The values in the table were obtained from PBE calculations in VASP and cover the in-plane Young's modulus and effective electron mass of 10 single layers that contain sulfur.

<table>
<tr><th>crystal</th><th>in-plane Young's modulus (N/m)</th><th>electron mass (mₑ)</th></tr>
<tr><td>GaInSeS</td><td>56</td><td>0.2</td></tr>
<tr><td>Bi2Te2S</td><td>51</td><td>0.1</td></tr>
<tr><td>Sb2Te2S</td><td>46</td><td>0.1</td></tr>
<tr><td>WSeS</td><td>127</td><td>0.3</td></tr>
<tr><td>WMoSeS3</td><td>125</td><td>0.4</td></tr>
<tr><td>PtSnS4</td><td>77</td><td>0.5</td></tr>
<tr><td>MoTeS</td><td>100</td><td>0.7</td></tr>
<tr><td>Ga2SeS</td><td>71</td><td>0.2</td></tr>
<tr><td>In2SeS</td><td>49</td><td>0.2</td></tr>
<tr><td>Bi2S3</td><td>67</td><td>0.2</td></tr>
</table>

Of the crystals in the table, WSeS had the highest in-plane Young's modulus, at 127 N/m, and Sb2Te2S the lowest in-plane Young's modulus, at 46 N/m. Across the table, the effective electron mass was generally larger for crystals whose in-plane Young's modulus was higher. WSeS did not follow this tendency. Its in-plane Young's modulus was higher than that of PtSnS4 (127 N/m against 77 N/m), yet its effective electron mass was smaller, at 0.3 mₑ against 0.5 mₑ.